The table below lists the distance to the site's neighbours and maximum gap near the Fermi level of 12 point defects in crystals that contain nitrogen, all calculated with PBEsol in VASP.

| crystal | crystal structure | defect | mean distance to neighbours (Å) | max. gap near the Fermi level (eV) |
|---|---|---|---|---|
| ScAlN2 | P-3m1 | Ga-doped, cell of 48 atoms | 2.1252 | 0.229 |
| Y2Sc5InN8 | C222 | 10% Ti | 2.1854 | 0.347 |
| Zr2SN2 | C2/m | As-doped, +2.4% biaxial strain in the (11-20) plane, cell of 35 atoms | 3.2115 | 0.415 |
| B3PN2 | Cm | S-doped, cell of 36 atoms | 1.8896 | 0.601 |
| YSc2InN4 | R3m | 12.5% Mg, −2.4% biaxial strain in the (0001) plane | 2.2649 | 0.615 |
| Sc2GaN3 | Immm | O-doped, cell of 30 atoms | 2.2651 | 0.911 |
| Si5SnN8 | Pm | 4.17% O | 1.6952 | 1.617 |
| Al3B5N8 | Cm | Ge-doped, cell of 32 atoms | 1.8836 | 1.653 |
| SiGeN2O | P2_1 | 16.7% As | 2.3304 | 1.874 |
| AlGa5N6 | P31m | 16.7% C | 1.9606 | 2.249 |
| KCSN | Pbcm | 25% Ca | 2.4915 | 3.012 |
| GaAl3N4 | Pm | 16.7% Sc | 2.0361 | 3.370 |

The distance to the site's neighbours runs from 1.6952 Å for Si5SnN8 with 4.17% O up to 3.2115 Å for As-doped Zr2SN2. Distance to the site's neighbours and maximum gap near the Fermi level don't follow each other in any obvious way here.